### Computed volume per atom, maximum zone-centre phonon frequency without LO shift and minimum optical phonon frequency of crystals that contain potassium

This data set holds 8 crystals that contain potassium with their volume per atom, maximum zone-centre phonon frequency without LO shift and minimum optical phonon frequency, all calculated with PET-OMAD-S using UPET 0.3.1.

| crystal | structure | volume per atom (Å³) | max. phonon at Γ, no LO shift (cm⁻¹) | min. optical phonon at Γ (cm⁻¹) |
|---|---|---|---|---|
| K2TaVO6 | Fm-3m | 11.677 | 865 | −216.2 |
| KScO2 | R-3m | 13.428 | 514 | 122.7 |
| K2GaBO4 | F-43m | 13.496 | 1012 | −206.2 |
| KNaCl2 | R-3m | 25.999 | 186 | 110.2 |
| KMgAs | P4/nmm | 26.345 | 292 | 98.6 |
| K2HCl | R-3m | 26.569 | 568 | 90.3 |
| K3Sb2Cl9 | P321 | 32.158 | 291 | −48.0 |
| K2Se | antifluorite | 36.759 | 119 | 115.8 |

Where the volume per atom was larger, the maximum zone-centre phonon frequency without LO shift was mostly lower. K2HCl and KNaCl2 did not fit this. The volume per atom of K2HCl was larger (26.569 Å³ against 25.999 Å³), but its maximum zone-centre phonon frequency without LO shift, 568 cm⁻¹, was higher than the 186 cm⁻¹ of KNaCl2. At the two ends of the range of volume per atom stood K2Se with 36.759 Å³ and K2TaVO6 with 11.677 Å³. The mean volume per atom was 12.867 Å³ for the 3 crystals that contain oxygen and 29.566 Å³ for the rest. Although KScO2 and K2GaBO4 were close in volume per atom, at 13.428 Å³ and 13.496 Å³, their maximum zone-centre phonon frequencies without LO shift of 514 cm⁻¹ and 1012 cm⁻¹ were clearly apart.

Where the phonon table showed a negative frequency, that frequency was in fact imaginary, and the structure was therefore not stable in this form.